### Density of states near the Fermi level, net spin moment per atom and degree of spin polarisation near the Fermi level of crystals of three elements

The table gives calculated values for 11 crystals of three elements. It shows the density of states near the Fermi level, net spin moment per atom and degree of spin polarisation near the Fermi level. We used optB88-vdW in VASP for all of them. The crystal structures were relaxed with PBEsol before these calculations.

```
crystal	DOS within 0.2 eV of the Fermi level (states/eV per atom)	net moment per atom (μB)	degree of spin polarisation (%)
BaRuO3 (cubic perovskite)	0.659	0.3	1.21
Fe4Te3S (Pmm2)	0.734	0.6	14.16
Co2PtRh (P3m1)	1.138	1.0	25.86
TaMnB2 (Amm2)	0.556	0.4	34.82
CrFeAs2 (P-3m1)	0.589	0.6	37.69
GaCo4Ge3 (R3)	0.717	0.1	49.74
InCo4Ge3 (R3)	0.754	0.1	50.51
CrFeSb2 (P-3m1)	0.764	0.6	51.02
Co2NiPd (P2_1/m)	1.121	1.1	73.94
Ce2CuO4 (I4/mmm)	1.282	0.2	85.74
CrGe2Se3 (Immm)	0.268	0.7	99.85
```

In the table, the density of states near the Fermi level ranges from 0.268 states/eV per atom for CrGe2Se3 to 1.282 states/eV per atom for Ce2CuO4. So Ce2CuO4 has the highest density of states near the Fermi level and CrGe2Se3 the lowest density of states near the Fermi level. For these crystals, the degree of spin polarisation near the Fermi level does not follow the density of states near the Fermi level in any clear way. The mean density of states near the Fermi level is 0.540 states/eV per atom for the 3 crystals that contain chromium. It is 0.870 states/eV per atom for the other crystals. A similar density of states near the Fermi level does not mean a similar degree of spin polarisation near the Fermi level. Co2PtRh and Co2NiPd have 1.138 states/eV per atom and 1.121 states/eV per atom for density of states near the Fermi level. For degree of spin polarisation near the Fermi level they have 25.86 % and 73.94 %.